# Calculated maximum atomic spin moment, distance to the site's neighbours and change in volume per atom of point defects in crystals that contain nickel

This table holds 7 point defects in crystals that contain nickel. Its columns give the maximum atomic spin moment, distance to the site's neighbours and change in volume per atom. All values came from PBEsol calculations in VASP.

```
crystal    crystal structure                      defect  max. spin moment of an atom (μB)  mean distance to neighbours (Å)  change in volume (%)
Al3CoNiIr               P4mm                    16.7% Ge                               0.5                           2.7024                 0.555
MnNi3             Cu3Au type                    4.17% Al                               3.1                           2.5094                 0.953
MnFe2Ni5                Cmmm                    12.5% Al                               2.8                           2.5001                 0.396
MnFe2Ni9              P4/mmm                    5.56% Co                               3.1                           2.4693                -0.042
GdMgNi4                F-43m  Cu-doped, cell of 24 atoms                               6.8                           2.4620                 0.503
Fe6Co5Ni                Pmmm                    8.33% Cu                               2.7                           2.4578                -0.132
MnNiSb          half-Heusler                      25% Ge                               3.6                           2.4240                -4.048
```

The distance to the site's neighbours ranged from 2.4240 Å for MnNiSb with 25% Ge to 2.7024 Å for Al3CoNiIr with 16.7% Ge. We saw a tendency in the table. Where the change in volume per atom was larger, the distance to the site's neighbours was mostly larger too. Compare MnNi3 with 4.17% Al with Al3CoNiIr with 16.7% Ge. The change in volume per atom of MnNi3 with 4.17% Al was 0.953 %, that of Al3CoNiIr with 16.7% Ge was 0.555 %. The distance to the site's neighbours came to 2.5094 Å and 2.7024 Å. So the distance to the site's neighbours of MnNi3 with 4.17% Al was smaller, against the tendency.